Calculated transverse speed of sound and lattice parameter c of crystals of space group I-42d

This table collects WC results for the transverse speed of sound and lattice parameter c of 10 crystals of space group I-42d. I performed the calculations with SIESTA.

```
crystal	transverse speed of sound (km/s)	c (Å)
AgInTe2	1.5	12.867
GaAgTe2	1.6	12.188
InAgS2	1.7	11.400
MgSnAs2	2.2	12.008
InAlSb2	2.2	12.691
MgGeAs2	2.4	11.176
AlInAs2	2.6	11.772
ZnGeAs2	2.7	11.282
MgSiAs2	2.7	10.684
ZnSiAs2	3.1	10.970
```

The transverse speed of sound ranges from 1.5 km/s for AgInTe2 to 3.1 km/s for ZnSiAs2. A higher transverse speed of sound mostly goes along with a smaller lattice parameter c in this set. An exception is found for MgSnAs2 and InAgS2: the transverse speed of sound of MgSnAs2 is higher (2.2 km/s against 1.7 km/s), yet its lattice parameter c is larger (12.008 Å against 11.400 Å). Among the crystals, 3 contain silver. Their mean transverse speed of sound is 1.6 km/s, compared with 2.6 km/s for the others.